Calculated band gaps for crystals that contain sulfur

The table below lists the band gaps of 7 crystals that contain sulfur, calculated with HSE06@PBE in GPAW. Structural relaxation had been performed separately, with rev-vdW-DF2, before the values reported here were computed. Unlike the other columns, the mean atomic mass is derived from the formula alone and not from the calculations.

| crystal | structure | mean atomic mass (u) | band gap (eV) |
|---|---|---|---|
| BiSbTeSeS | Cm | 113.87 | 0.598 |
| WMoS4 | P-3m1 | 68.01 | 1.392 |
| Ge2BiSbS5 | P3m1 | 70.70 | 0.867 |
| Ge5Sn3Se5S3 | Pm | 75.64 | 0.989 |
| Bi2Sb2TeSe3S2 | Cm | 109.01 | 0.795 |
| Mo2SeS3 | P3m1 | 61.18 | 1.272 |
| Sn2S3O12 | R-3 | 30.92 | 4.186 |

Crystals with a higher mean atomic mass tend to have a smaller band gap, although the relation is not strict. Against this tendency, WMoS4 has a higher mean atomic mass than Mo2SeS3 (68.01 u and 61.18 u) but a larger band gap (1.392 eV and 1.272 eV). Among the entries, Sn2S3O12 has the largest band gap, at 4.186 eV, and BiSbTeSeS has the smallest band gap, at 0.598 eV.